Crystals that contain bismuth: density, Fermi velocity, density of states near the Fermi level and mean nearest-neighbour distance

Here are 11 crystals that contain bismuth. The columns show density, Fermi velocity, density of states near the Fermi level and mean nearest-neighbour distance. These are calculated values. The method is PBEsol, and the program is GPAW.

| crystal | density (g/cm³) | mean Fermi velocity (×10⁵ m/s) | DOS within 0.2 eV of the Fermi level (states/eV per atom) | mean nearest-neighbour distance (Å) |
|---|---|---|---|---|
| AlBiAsP (P3m1) | 5.23 | 4.61 | 0.15 | 2.5103 |
| AuBiS2 (P3m1) | 7.41 | 5.02 | 0.25 | 2.5735 |
| CuBi (NiAs type) | 10.87 | 8.92 | 0.40 | 2.6813 |
| MgPdBi (half-Heusler) | 8.49 | 8.52 | 0.38 | 2.7843 |
| InAuBi (half-Heusler) | 11.10 | 8.09 | 0.60 | 2.9354 |
| LiAg2Bi (Heusler) | 9.10 | 7.78 | 0.17 | 2.9463 |
| CaHgBi (half-Heusler) | 8.17 | 4.92 | 0.67 | 3.0957 |
| LiSnBi (half-Heusler) | 6.01 | 6.05 | 0.36 | 3.1080 |
| AgBi2 (I4/mmm) | 11.26 | 9.27 | 0.52 | 3.1142 |
| PbBi (WC type) | 11.52 | 11.56 | 0.55 | 3.4111 |
| PbBi (P4/mmm) | 11.40 | 11.47 | 0.52 | 3.4524 |

PbBi (P4/mmm) has the largest mean nearest-neighbour distance in the table, at 3.4524 Å. AlBiAsP has the smallest, at 2.5103 Å. There is a trend here. Where the mean nearest-neighbour distance is larger, the density is mostly higher as well. An exception is LiSnBi compared with CuBi. Its mean nearest-neighbour distance is larger: 3.1080 Å versus 2.6813 Å. Its density is lower: 6.01 g/cm³ versus 10.87 g/cm³. CaHgBi and AgBi2 have nearly the same mean nearest-neighbour distance: 3.0957 Å and 3.1142 Å. Their density differs clearly: 8.17 g/cm³ and 11.26 g/cm³.